**Calculated gap between filled and empty levels and maximum atomic spin moment for point defects in crystals that contain nitrogen**

For each of 6 point defects in crystals that contain nitrogen, the table gives the gap between filled and empty levels and maximum atomic spin moment as calculated with DSH in VASP. The geometries used were relaxed with r2SCAN in advance.

| crystal | crystal structure | defect | gap between filled and empty levels (eV) | max. spin moment of an atom (μB) |
|---|---|---|---|---|
| Si3N4 | P6_3/m | Nb-doped, cell of 42 atoms | 3.305 | 0.743 |
| GeN2 | Pa-3 | O-doped, cell of 24 atoms | 2.596 | 0.597 |
| Mg2InSbN4 | Pmn2_1 | Ge-doped, cell of 32 atoms | 1.427 | 0.530 |
| GaN | wurtzite | 5.56% Au | 0.000 | 0.484 |
| MgCN2 | R-3m | Ge-doped, cell of 64 atoms | 2.363 | 0.330 |
| AlN | rock salt | Zn-doped, cell of 32 atoms | 0.000 | 0.070 |

The maximum atomic spin moment and the gap between filled and empty levels broadly move together: crystals with a larger maximum atomic spin moment generally have a larger gap between filled and empty levels. Compare Ge-doped Mg2InSbN4 with Ge-doped MgCN2: the maximum atomic spin moment is 0.530 μB against 0.330 μB, so larger for Ge-doped Mg2InSbN4, while the gap between filled and empty levels of Ge-doped Mg2InSbN4 is smaller, 1.427 eV against 2.363 eV.